Calculated mean nearest-neighbour distance and surface energy for films that contain scandium

In this exercise we look at 8 films that contain scandium. For each one, the mean nearest-neighbour distance and surface energy were calculated with PET-MAD-S 1.6, using UPET 0.3.1.

<table>
<tr><th>crystal</th><th>crystal structure</th><th>film</th><th>mean nearest-neighbour distance (Å)</th><th>surface energy (J/m²)</th></tr>
<tr><td>ScGa3C3(11-20)</td><td>P-6m2</td><td>5.1 Å</td><td>1.9738</td><td>0.85</td></tr>
<tr><td>ScInN2(010)</td><td>Pmmn</td><td>4.6 Å</td><td>2.2130</td><td>1.08</td></tr>
<tr><td>ScBSe3(100)</td><td>I-4m2</td><td>5.4 Å</td><td>2.2452</td><td>0.86</td></tr>
<tr><td>ScAl2P3(11-20)</td><td>P-6m2</td><td>7.3 Å</td><td>2.4107</td><td>0.85</td></tr>
<tr><td>Sc2Pt(001)</td><td>Pnma</td><td>4.1 Å</td><td>2.5349</td><td>1.19</td></tr>
<tr><td>LiSc2Ga2(100)</td><td>P4/mbm</td><td>10.3 Å</td><td>2.6833</td><td>1.45</td></tr>
<tr><td>LaScGe(100)</td><td>I4/mmm</td><td>8.6 Å</td><td>2.9010</td><td>1.18</td></tr>
<tr><td>Sc3In(111)</td><td>Cu3Au type</td><td>5.2 Å</td><td>3.0947</td><td>1.28</td></tr>
</table>

There is a clear tendency here: where the surface energy is higher, the mean nearest-neighbour distance is usually larger too. An exception appears with ScInN2(010) and ScAl2P3(11-20). Although ScInN2(010) has the higher surface energy (1.08 J/m² against 0.85 J/m²), its mean nearest-neighbour distance of 2.2130 Å is smaller than the 2.4107 Å of ScAl2P3(11-20).